Calculated effective hole mass, band gap and volume per atom of crystals of space group R3m

Below are calculated values of the effective hole mass, band gap and volume per atom for 8 crystals of space group R3m. The method is PBEsol, and the program is VASP 6.6.1. The column with the mean atomic mass is not a computed result. It is derived from the formula.

| crystal | hole mass (mₑ) | band gap (eV) | volume per atom (Å³) | mean atomic mass (u) |
|---|---|---|---|---|
| Mg2Zn2CdSe5 | 0.36 | 1.0 | 25.1 | 68.66 |
| LiAlTe2 | 0.46 | 0.4 | 29.2 | 72.28 |
| Al5B2As7 | 0.18 | 0.4 | 20.3 | 48.64 |
| CrAgS2 | 0.75 | 0.5 | 17.4 | 56.00 |
| K2SI3Br3 | 0.78 | 0.5 | 33.5 | 81.19 |
| Zn2Cd3Te5 | 0.17 | 0.7 | 31.7 | 110.60 |
| Zn3Be2SeS4 | 0.47 | 2.7 | 17.8 | 42.14 |
| Zn4Te2SeS | 0.20 | 0.4 | 24.3 | 78.47 |

Among the crystals, 3 contain selenium. Their mean band gap is 1.4 eV, against 0.5 eV for the rest. No clear link between the band gap and the effective hole mass can be seen here.